## Crystals of space group Im-3m that contain oxygen, with volume per atom and density

Calculated volume per atom and density are tabulated for 11 crystals of space group Im-3m that contain oxygen. Calculations were done with PBE in VASP. The mean atomic mass is not a calculated result. It follows from the formula.

```
crystal	volume per atom (Å³)	mean atomic mass (u)	density (g/cm³)
Ir3O	15.21	148.2	16.2
TaW3O4	11.32	99.6	14.6
Ta4O	16.94	148.0	14.5
Hg5O3	17.01	131.4	12.8
Pr4O	19.39	115.9	9.9
Pb3O	27.06	159.4	9.8
Cu3O	12.43	51.7	6.9
Sn3O	23.25	93.0	6.6
HfAl3O4	10.88	40.4	6.2
LaO4	16.78	40.6	4.0
MgO3	9.11	18.1	3.3
```

At 16.2 g/cm³, the density of Ir3O is the highest in the table. The lowest is that of MgO3, at 3.3 g/cm³. Where the mean atomic mass is higher, the density is usually higher as well.

Compare Pb3O (mean atomic mass 159.4 u, density 9.8 g/cm³) with TaW3O4 (mean atomic mass 99.6 u, density 14.6 g/cm³). Pb3O has the higher mean atomic mass, yet the lower density. The density of Pb3O is below that of TaW3O4 in spite of heavier atoms. This follows from the larger volume per atom of Pb3O, 27.06 Å³ against 11.32 Å³, since density equals mean atomic mass divided by volume per atom.